Table of elastic constant C12, estimated Vickers hardness and Debye temperature for crystals of space group P-43m

The table covers 6 crystals of space group P-43m. Its columns give the elastic constant C12, estimated Vickers hardness and Debye temperature. Every value comes from a calculation with PBE+D3(BJ) in CP2K.

| crystal | C12 (GPa) | estimated Vickers hardness (GPa) | elastic Debye temperature (K) |
|---|---|---|---|
| B4PN3 | 132.1 | 41.1 | 1526.66 |
| GeSn4C3 | 61.1 | 8.9 | 377.55 |
| Ga4As3P | 49.8 | 6.9 | 356.14 |
| Al4SbP3 | 57.6 | 6.3 | 437.67 |
| Al4Sb3As | 42.3 | 4.9 | 306.58 |
| In4SbP3 | 45.2 | 4.0 | 252.19 |

In Debye temperature, B4PN3 leads the table with 1526.66 K. In4SbP3 comes last with 252.19 K. In most pairs of crystals, the one with the higher elastic constant C12 also has the higher Debye temperature.

Check GeSn4C3 and Al4SbP3 for yourself. GeSn4C3 has the higher elastic constant C12 (61.1 GPa, against 57.6 GPa for Al4SbP3), yet its Debye temperature (377.55 K) is lower than that of Al4SbP3 (437.67 K). 3 crystals in the table contain antimony. Their mean Debye temperature is 332.15 K. The others average 753.45 K.